This page collects the calculated outward shift of the neighbours, maximum shift of a host atom and density of states near the Fermi level of 9 point defects in crystals that contain sulfur, obtained with GFN1-xTB in tblite.

```
crystal     crystal structure                                                     defect  mean outward shift of neighbours (Å)  max. shift of a host atom (Å)  DOS within 0.4 eV of the Fermi level (states/eV per atom)
TaW3S8                   Pmm2                  S vacancy (site 4 of 4), cell of 23 atoms                                -0.068                          0.082                                                        0.3
NbW2MoS8                 P3m1                  S vacancy (site 3 of 8), cell of 35 atoms                                -0.111                          0.155                                                        0.3
NbMo3Se3S5               P3m1           Se-on-S antisite (site 3 of 5), cell of 36 atoms                                 0.045                          0.051                                                        0.3
TaMo3Se2S6                 Pm                  S vacancy (site 5 of 6), cell of 23 atoms                                -0.128                          0.184                                                        0.4
NbW2S6                      –  S vacancy (next to 2 Nb and 1 W), sheet, cell of 26 atoms                                -0.115                          0.206                                                        0.4
NbMoS4                    R3m                               Nb vacancy, cell of 23 atoms                                -0.001                          0.087                                                        0.5
MoS3                     Imma           Mo-on-S antisite (2-fold site), cell of 32 atoms                                 0.028                          0.595                                                        0.6
NbS2                        –                         S vacancy, sheet, cell of 35 atoms                                 0.409                          0.409                                                        0.8
Ti2SeS                   Imm2                                S vacancy, cell of 31 atoms                                -0.189                          0.574                                                        2.8
```

Where the density of states near the Fermi level is higher, the maximum shift of a host atom is usually larger too. The Nb vacancy in NbMoS4 and the S vacancy in TaMo3Se2S6 are an exception. With 0.5 states/eV per atom against 0.4 states/eV per atom, the Nb vacancy in NbMoS4 has the higher density of states near the Fermi level, yet its maximum shift of a host atom of 0.087 Å is smaller than the 0.184 Å of the S vacancy in TaMo3Se2S6. Of all entries, the Mo-on-S antisite in MoS3 has the largest maximum shift of a host atom (0.595 Å) and the Se-on-S antisite in NbMo3Se3S5 the smallest maximum shift of a host atom (0.051 Å).